Point defects in crystals that contain zirconium: maximum shift of a host atom and outward shift of the neighbours

For 11 point defects in crystals that contain zirconium, maximum shift of a host atom and outward shift of the neighbours were computed at the PET-OMat-S level with UPET 0.3.1, as listed below.

\begin{tabular}{lrrrr}
\hline
crystal & crystal structure & defect & max. shift of a host atom (Å) & mean outward shift of neighbours (Å) \\
\hline
Zr2TiSnS8 & C2/m & Sn-on-S antisite (next to 1 Sn and 2 Zr), cell of 24 atoms & 0.61 & 0.04 \\
ZrHf3O8 & P-42m & O vacancy (10-fold site), cell of 23 atoms & 0.26 & -0.05 \\
ZrS2 & – & S-on-Zr antisite, sheet, cell of 36 atoms & 0.22 & -0.02 \\
ZrHfO4 & I4\_1/a & Zr vacancy, cell of 23 atoms & 0.22 & 0.17 \\
ScZrCu2 & P4/mmm & Sc vacancy, cell of 31 atoms & 0.16 & 0.12 \\
ZrFe2 & cubic Laves & Fe-on-Zr antisite, cell of 24 atoms & 0.14 & -0.04 \\
ZrTiN2 & R-3m & N vacancy (next to 3 Ti and 3 Zr), cell of 31 atoms & 0.09 & 0.06 \\
Mg4ZrSi2SnN8 & P1 & N vacancy (site 8 of 8), cell of 31 atoms & 0.07 & 0.02 \\
Zr3Ta2C5 & R-3m & Zr vacancy (site 2 of 2), cell of 29 atoms & 0.06 & 0.06 \\
Zr2Hf2N3 & R3m & N vacancy (next to 3 Hf and 3 Zr), cell of 27 atoms & 0.05 & 0.03 \\
ZrNbN2 & P-6m2 & Zr-on-Nb antisite, cell of 36 atoms & 0.03 & 0.03 \\
\hline
\end{tabular}

No clear relation between maximum shift of a host atom and outward shift of the neighbours appears in this table.